A data brief on elemental crystals: elastic constant C11, Young's modulus and elastic constant C44

We calculated the elastic constant C11, Young's modulus and elastic constant C44 of 11 elemental crystals with MACE-MPA-0, using MACE 0.3.16. The results are summarized in the table.

```
crystal,C11 (GPa),Young's modulus (GPa),C44 (GPa)
Ni (hcp),331.68,221,69
Co (hcp),330.51,241,78
Mn (bcc),161.32,189,131
Sb (Pm-3m),125.89,62,12
Sn (Pm-3m),110.25,43,6
Sc (hcp),72.14,69,29
Sn (I4_1/amd),69.40,33,7
Pb (fcc),48.93,27,14
Mg (bcc),40.18,32,34
In (fcc),31.07,9,6
Li (bcc),21.86,22,15
```

As a rule, the Young's modulus is higher where the elastic constant C11 is higher, though the trend is not strict. One exception is Ni. Its elastic constant C11 of 331.68 GPa is higher than the 330.51 GPa of Co, but its Young's modulus, 221 GPa, is lower than that of Co, 241 GPa. The highest Young's modulus in the table belongs to Co, at 241 GPa, and the lowest to In, at 9 GPa.